What this table holds is the Poisson's ratio and minimum optical phonon frequency of 8 crystals that contain tin. None of it is measured: every value comes from AM05 calculations run in SIESTA 5.4.2.

| crystal | structure | Poisson's ratio | min. optical phonon at Γ (cm⁻¹) |
|---|---|---|---|
| MgSn2As2 | R-3m | 0.2600 | 68 |
| TiSnO3 | P4mm | 0.2689 | 86 |
| Mg2Sn | antifluorite | 0.2263 | 193 |
| SnClF | P4/nmm | 0.3324 | 34 |
| NaSn3 | Cu3Au type | 0.3625 | 50 |
| BaSnO3 | cubic perovskite | 0.2084 | 115 |
| Mg2SiSnO6 | Cm | 0.2848 | 66 |
| LiAlSn | half-Heusler | 0.2032 | 268 |

NaSn3 comes out with the highest Poisson's ratio in the table, 0.3625, while LiAlSn has the lowest, 0.2032. Looking across the table, a higher minimum optical phonon frequency tends to come with a lower Poisson's ratio. The tendency does not hold for every pair. TiSnO3 has the higher minimum optical phonon frequency (86 cm⁻¹ against 68 cm⁻¹ for MgSn2As2), yet its Poisson's ratio of 0.2689 is higher than that of MgSn2As2, at 0.2600.